## Computed band gaps for a set of crystals of two elements

For 9 crystals of two elements, the band gaps were computed with PBEsol+D3(BJ) using PySCF 2.15.1, and the results are collected in the following table. All structures were relaxed beforehand with PBEsol, and these geometries were kept for the present calculations. The column of mean atomic mass is given for reference and follows from the formula alone.

```
crystal              mean atomic mass (u)  band gap (eV)
K2S (antifluorite)                     37            2.5
CaH2 (Pnma)                            14            3.0
LiH (rock salt)                         4            2.3
B6O (R-3m)                             12            1.8
Rb2S (antifluorite)                    68            2.0
In2S3 (P6_1)                           65            1.6
BaH2 (Pnma)                            46            2.5
SiO2 (P4_32_12)                        20            6.2
GeS2 (I-42d)                           46            2.4
```

Of the crystals listed, SiO2 has the largest band gap, 6.2 eV, and In2S3 has the smallest band gap, 1.6 eV. When the band gap is compared with the mean atomic mass across the table, no systematic trend emerges.